# A table of gap between filled and empty levels, change in volume per atom and maximum atomic spin moment for point defects in crystals that contain boron

Here we look at 13 point defects in crystals that contain boron. For each one, the table gives the gap between filled and empty levels, change in volume per atom and maximum atomic spin moment as calculated with r2SCAN using the unnamed code.

| crystal | crystal structure | defect | gap between filled and empty levels (eV) | change in volume (%) | max. spin moment of an atom (μB) |
|---|---|---|---|---|---|
| KBe2BO3F2 | R32 | Cl-doped, cell of 36 atoms | 2.379 | 7.80 | 0.1 |
| AlBN2 | P3m1 | 25% Si | 0.321 | 5.86 | 0.1 |
| InBO3 | R-3c | Hg-doped, cell of 40 atoms | 0.000 | 4.37 | 0.2 |
| SrSnB2O6 | R-3 | Bi-doped, cell of 40 atoms | 0.386 | 2.62 | 0.1 |
| BN | wurtzite | Cl-doped, cell of 72 atoms | 0.000 | 2.37 | 0.2 |
| Mg3BN3 | P6_3/mmc | 16.7% Ge | 0.649 | 2.09 | 0.2 |
| Al2GaB3N6 | P3m1 | Si-doped, cell of 48 atoms | 0.555 | 1.99 | 0.1 |
| CuBSe2 | I-42d | 5% Bi | 0.095 | 1.93 | 0.1 |
| BC2N | P222_1 | O-doped, −0.8% biaxial strain in the (010) plane, cell of 32 atoms | 0.000 | 1.09 | 0.2 |
| BaGeB2O6 | R-3 | Al-doped, cell of 70 atoms | 0.139 | -0.27 | 0.1 |
| CuBC4N4 | P-43m | Co-doped, cell of 40 atoms | 0.000 | -0.29 | 2.0 |
| CrBO3 | R-3c | Fe-doped, cell of 40 atoms | 1.566 | -0.80 | 2.5 |
| InAg2BSe4 | I-4 | Ti-doped, cell of 32 atoms | 0.545 | -1.23 | 0.9 |

Comparing gap between filled and empty levels and maximum atomic spin moment in this table, no clear relation between the two appears. On average, the gap between filled and empty levels is 0.894 eV for the 5 crystals that contain oxygen and 0.271 eV for the remaining ones.